The table lists the band gaps of 7 crystals that contain gallium, calculated with MS2 in VASP. The crystal structures had previously been relaxed with LDA. The mean atomic mass is fixed by the formula and is not an output of the calculations.

| crystal | structure | band gap (eV) | mean atomic mass (u) |
|---|---|---|---|
| Ga3In2As3P2 | R3m | 0.97 | 73 |
| AlGa4InSb6 | Pm | 0.42 | 96 |
| GaInAsP | R3m | 0.39 | 73 |
| AlGa3In2Sb6 | Pm | 0.34 | 100 |
| GaInBi2O6 | P-3m1 | 0.15 | 70 |
| Ga3In2Sb2As3 | R3m | 0.00 | 91 |
| Ga2CdAs2 | Cmmm | 0.00 | 80 |

No clear link between the band gap and the mean atomic mass can be seen here.